Point defects in crystals that contain molybdenum compared by distance to the site's neighbours and change in volume per atom

For 10 point defects in crystals that contain molybdenum, the table gives the distance to the site's neighbours and change in volume per atom as calculated with PET-OMAD-S in UPET.

```
crystal  crystal structure                      defect  mean distance to neighbours (Å)  change in volume (%)
Mo                     bcc                     3.12% W                           2.7131                 0.081
TaMoN2               P-3m1                     12.5% P                           2.3526                 6.811
MoSiN2                P3m1                    11.1% Sn                           2.0558                 2.813
WMo7N8                P2/m                     12.5% O                           2.2436                 0.830
NbAlMoC              P-6m2                    12.5% Cd                           2.9851                 1.008
W3MoSi8               Cmmm  Al-doped, cell of 24 atoms                           2.6313                 0.656
WMoN2                 P3m1                      25% Sb                           2.3636                 5.812
NbMoN2                Pmm2                       25% C                           2.1915                 0.794
WMo3                  Immm                     3.7% Ta                           2.7386                 0.351
TiMoN2               P-6m2   O-doped, cell of 36 atoms                           2.1735                 0.247
```

Knowing the distance to the site's neighbours of a crystal in this table tells us little about its change in volume per atom. The distance to the site's neighbours is largest for NbAlMoC with 12.5% Cd and smallest for MoSiN2 with 11.1% Sn: 2.9851 Å against 2.0558 Å. The mean distance to the site's neighbours comes to 2.2301 Å for the 6 crystals that contain nitrogen, against 2.7670 Å for the rest.